Calculated effective electron mass and volume per atom for crystals of two elements

In this example, Quantum ESPRESSO 7.5 and rev-vdW-DF2 were used to calculate the effective electron mass and volume per atom for 13 crystals of two elements, and the results are collected in the table below.

```
crystal,structure,electron mass (mₑ),volume per atom (Å³)
BN,P6_3/mmc,0.53,9.0
H2S,P4_2nm,0.36,14.5
CO2,Pnma,0.76,14.6
PF3,P6_3,2.14,18.2
SnO,Pmn2_1,0.35,19.3
P2S3,Pnma,0.34,20.1
GaSe,P-6m2,0.10,24.9
MoTe2,R3m,0.54,25.7
BeBr2,Ibam,0.33,26.4
SnSe,Pnma,0.15,27.4
GeBr4,P2_1/c,0.80,34.3
MoCl6,Im-3m,2.13,34.4
PbBr2,R-3m,0.44,35.8
```

It is worth checking whether effective electron mass and volume per atom are related. For these crystals, no clear link can be seen. Even with almost the same effective electron mass, 0.53 mₑ for BN and 0.54 mₑ for MoTe2, these two crystals differ clearly in volume per atom, at 9.0 Å³ and 25.7 Å³. On average, the volume per atom is 32.2 Å³ for the 3 crystals that contain bromine and 20.8 Å³ for the remaining ones. Looking down the column, PbBr2 has the largest volume per atom in the table (35.8 Å³), while BN has the smallest (9.0 Å³).